**Computed Young's modulus, entropy at 298 K and Poisson's ratio of crystals that contain boron**

Using UPET 0.3.1 with PET-OMAD-S, we calculated the Young's modulus, entropy at 298 K and Poisson's ratio of 15 crystals that contain boron. Here are the numbers.

| crystal | structure | Young's modulus (GPa) | entropy at 298 K (J/(K·mol of atoms)) | Poisson's ratio |
|---|---|---|---|---|
| Ti2VB6 | R-3m | 554.87 | 9 | 0.13 |
| TiV2B6 | R-3m | 531.32 | 10 | 0.15 |
| TiNb2B6 | R-3m | 480.69 | 12 | 0.16 |
| B4PN3 | Cm | 544.16 | 6 | 0.17 |
| B3P2N | Imm2 | 392.49 | 9 | 0.18 |
| Ta2VB6 | R-3m | 491.32 | 14 | 0.18 |
| Nb2VB6 | R-3m | 466.75 | 13 | 0.18 |
| ZrNb2B6 | R-3m | 465.89 | 13 | 0.19 |
| ZrTa2B6 | R-3m | 468.57 | 15 | 0.20 |
| CrB | I4_1/amd | 487.56 | 13 | 0.21 |
| Sc3TlB | Pm-3m | 120.56 | 33 | 0.23 |
| AlBSbP | P3m1 | 123.39 | 22 | 0.26 |
| AlBP2 | P-4m2 | 154.55 | 17 | 0.27 |
| CoB | Pnma | 417.61 | 15 | 0.28 |
| Al2BAsP2 | I-4m2 | 124.20 | 21 | 0.28 |

There is a tendency for a higher Poisson's ratio to come with a lower Young's modulus, with some exceptions. For CrB against B3P2N it works the other way: the higher Poisson's ratio belongs to CrB (0.21 against 0.18), but the Young's modulus of CrB is higher (487.56 GPa against 392.49 GPa). The same happens with CoB and Sc3TlB. The Poisson's ratio of CoB, at 0.28, is higher than the 0.23 of Sc3TlB, but the Young's modulus of CoB is higher, at 417.61 GPa against 120.56 GPa. Looking at the Young's modulus, Ti2VB6 comes out on top with 554.87 GPa, and Sc3TlB comes last with 120.56 GPa. The 3 crystals that contain aluminium have a mean Young's modulus of 134.05 GPa, compared with 451.82 GPa for the others.